## Volume per atom and density for a set of crystals that contain silicon

We ran PBE calculations in VASP 6.6.1 for 13 crystals that contain silicon and report their volume per atom and density in the following table. Unlike the other columns, the mean atomic mass is simply worked out from the formula.

```
crystal	structure	volume per atom (Å³)	density (g/cm³)	mean atomic mass (u)
NaMg2Si2	Cmmm	33.69	1.3	26
SiCl3	P6_3/m	40.57	1.4	34
Si2B3	Cmmm	10.39	2.8	18
Si3B2	P4/mbm	11.48	3.1	21
Si3C	Cu3Au type	12.42	3.2	24
ZrSi2	rutile	23.85	3.4	49
Zr3Si2F	P6/mmm	23.45	4.1	58
BaGaSiCl	R3m	25.62	4.4	68
ZrSiO4	I4_1/amd	11.19	4.5	31
Si2Te4S	P6/mmm	27.16	5.2	86
SiBi2Te5	I4mm	34.79	6.5	136
WSi3N	Pm-3m	12.34	7.6	56
SiPb2	fluorite	30.09	8.1	147
```

The highest density belongs to SiPb2, at 8.1 g/cm³. The lowest belongs to NaMg2Si2, at 1.3 g/cm³. As a rule, the mean atomic mass tends to be higher where the density is higher. Compare Si3C and SiCl3: Si3C has a higher density, 3.2 g/cm³ against 1.4 g/cm³, and still its mean atomic mass of 24 u is lower than the 34 u of SiCl3. Comparing SiCl3 with Si3C, the heavier atoms belong to SiCl3, but so does the larger volume per atom (40.57 Å³ against 12.42 Å³). Density is mean atomic mass over volume per atom, and here the volume wins, so SiCl3 is the less dense of the two.

Measured volumes are usually slightly smaller than those from PBE, so densities from PBE are usually slightly too low.